I ran PBEsol calculations in Quantum ESPRESSO 7.5 for 6 crystals that contain selenium. The table gives their mean nearest-neighbour distance and Fermi velocity. Whether every crystal here can be made is a separate question. These calculations do not answer it, and some of the crystals exist only on paper.

| crystal | mean nearest-neighbour distance (Å) | mean Fermi velocity (×10⁵ m/s) |
|---|---|---|
| TeSe (P4/mmm) | 2.9120 | 13.06 |
| ZnPtTeSe (P4/mmm) | 2.6954 | 9.54 |
| MgHgTeSe (P4/mmm) | 2.8790 | 7.67 |
| HgPbSeS (Pmm2) | 2.6575 | 6.44 |
| AgSbTeSe (R3m) | 2.8590 | 5.88 |
| CuSe (wurtzite) | 2.3296 | 5.03 |

The largest mean nearest-neighbour distance belongs to TeSe, with 2.9120 Å. The smallest belongs to CuSe, with 2.3296 Å. Crystals with a higher Fermi velocity mostly have a larger mean nearest-neighbour distance as well. It is a tendency, not a strict rule. ZnPtTeSe is one case that doesn't fit. Its Fermi velocity of 9.54 ×10⁵ m/s is higher than the 7.67 ×10⁵ m/s of MgHgTeSe. Its mean nearest-neighbour distance of 2.6954 Å is smaller than the 2.8790 Å of MgHgTeSe.